Calculations with rev-vdW-DF2 in VASP give the density of states near the Fermi level, formation energy, density and lattice parameter c of the 9 crystals of space group R3m that contain bromine collected in the table.

| crystal | DOS within 0.2 eV of the Fermi level (states/eV per atom) | formation energy (eV/atom) | density (g/cm³) | c (Å) |
|---|---|---|---|---|
| ZnFePBr | 0.939 | -0.11 | 5.50 | 19.284 |
| ZnNiPBr | 0.595 | -0.23 | 5.74 | 19.576 |
| Mn2SbBr | 0.526 | 0.02 | 5.76 | 22.459 |
| AlCuPBr | 0.427 | -0.19 | 4.03 | 20.401 |
| Mn2BiBr | 0.785 | 0.07 | 7.36 | 23.110 |
| AlInBrN | 0.204 | -0.18 | 4.61 | 23.205 |
| AlCuBrN | 0.385 | -0.04 | 4.52 | 19.329 |
| Mn2AsBr | 0.523 | -0.08 | 5.17 | 21.276 |
| ZnCdPBr | 0.125 | -0.38 | 5.33 | 20.111 |

The density of states near the Fermi level ranges from 0.125 states/eV per atom for ZnCdPBr to 0.939 states/eV per atom for ZnFePBr. There is a tendency for density and density of states near the Fermi level to go together: a higher density generally comes with a higher density of states near the Fermi level. The tendency has exceptions. One is ZnCdPBr, which has a higher density than AlCuPBr (5.33 g/cm³ against 4.03 g/cm³) but a density of states near the Fermi level of 0.125 states/eV per atom, lower than the 0.427 states/eV per atom of AlCuPBr. In the series Mn2AsBr 0.523 states/eV per atom, Mn2SbBr 0.526 states/eV per atom, Mn2BiBr 0.785 states/eV per atom, only one element changes, moving down its group, and the density of states near the Fermi level rises at each step. The mean density of states near the Fermi level is 0.339 states/eV per atom for the 3 crystals that contain aluminium and 0.582 states/eV per atom for the rest of the table.